**Table of outward shift of the neighbours and maximum shift of a host atom: point defects in crystals that contain silicon**

This table holds outward shift of the neighbours and maximum shift of a host atom of 6 point defects in crystals that contain silicon, all worked out by calculation in LAMMPS 22 Jul 2025 with Tersoff.

```
crystal  crystal structure                                                                                                 defect  mean outward shift of neighbours (Å)  max. shift of a host atom (Å)
SiGe7                 Amm2                                                             Ge vacancy (site 1 of 5), cell of 31 atoms                                 0.147                            0.2
SiGe2                 P3m1  Si-on-Ge antisite (next to 3 Ge and 1 Si), +4.5% biaxial strain in the (0001) plane, cell of 24 atoms                                -0.032                            0.0
Si3Ge                 P3m1                                                             Ge vacancy (site 4 of 4), cell of 47 atoms                                 0.199                            0.3
SiC                   P3m1                                                              C vacancy (site 2 of 5), cell of 39 atoms                                -0.114                            0.4
SiGe                    Cm                                                             Si vacancy (site 4 of 4), cell of 31 atoms                                 0.138                            0.4
SiGe3                 P3m1                                                             Ge vacancy (site 2 of 6), cell of 31 atoms                                 0.081                            0.1
```

The maximum shift of a host atom and the outward shift of the neighbours show no obvious connection here.